## Crystals of three elements compared by maximum zone-centre phonon frequency without LO shift and volume per atom

The table lists the maximum zone-centre phonon frequency without LO shift and volume per atom of 12 crystals of three elements, all calculated with PBEsol+D3 in SIESTA.

| crystal | structure | max. phonon at Γ, no LO shift (cm⁻¹) | volume per atom (Å³) |
|---|---|---|---|
| GaIn2Sb3 | Imm2 | 211.59 | 32.42 |
| InCuSe2 | P-4m2 | 222.52 | 24.00 |
| In2TeSe | P6_3mc | 222.66 | 31.72 |
| ZnCdSe2 | R3m | 230.77 | 25.09 |
| AgAuS | Cmcm | 272.66 | 18.31 |
| Zn3Te2S | I-4m2 | 296.06 | 24.00 |
| Ga2SeS | R3m | 342.27 | 22.52 |
| MgZnCl4 | P2/m | 356.95 | 20.78 |
| Al2BiAs | P3m1 | 358.24 | 27.07 |
| Ga3AlAs4 | I-42m | 365.78 | 22.83 |
| LiIO4 | I4_1/a | 706.61 | 11.78 |
| KIO4 | I4_1/a | 765.47 | 16.60 |

On the whole, the crystals with the larger volume per atom have the lower maximum zone-centre phonon frequency without LO shift. Al2BiAs and AgAuS break the tendency. The volume per atom is larger for Al2BiAs (27.07 Å³, against 18.31 Å³), while the maximum zone-centre phonon frequency without LO shift is higher for Al2BiAs (358.24 cm⁻¹, against 272.66 cm⁻¹). If we take the 3 crystals that contain indium, their volume per atom averages 29.38 Å³. The rest average 21.00 Å³. We find the largest volume per atom for GaIn2Sb3, at 32.42 Å³, and the smallest volume per atom for LiIO4, at 11.78 Å³.